The table lists the mean nearest-neighbour distance, minimum direct gap and formation energy of 9 crystals of space group I-4m2 that contain sulfur, calculated with HSE06 in the unnamed code. Mean atomic mass follows from the formula alone and is not a result of the calculations.

```
crystal	mean nearest-neighbour distance (Å)	mean atomic mass (u)	minimum direct gap (eV)	formation energy (eV/atom)
Cd3Hg2SeS4	2.567	94.6	1.007	-0.58
Zn3Hg2SeS4	2.433	80.5	1.250	-0.67
Cd5S4O	2.451	70.6	1.709	-0.80
Mg5Te4S	2.704	66.4	3.033	-1.12
Zn3Cd2SeS4	2.429	62.8	2.285	-0.87
Ga2CuPS2	2.326	49.7	1.588	-0.65
Mg2Zn3SeS4	2.399	45.2	3.477	-1.17
Al2CuAsS2	2.330	42.8	2.024	-0.83
Zn3Be2SeS4	2.253	42.1	3.868	-0.99
```

In general, the mean atomic mass increases with the mean nearest-neighbour distance, though not in every case. The trend does not always hold. Mg5Te4S has a larger mean nearest-neighbour distance than Zn3Hg2SeS4 (2.704 Å against 2.433 Å), yet its mean atomic mass is lower: 66.4 u compared with 80.5 u. Mg5Te4S and Zn3Be2SeS4 mark the two ends of the range in mean nearest-neighbour distance, with 2.704 Å and 2.253 Å.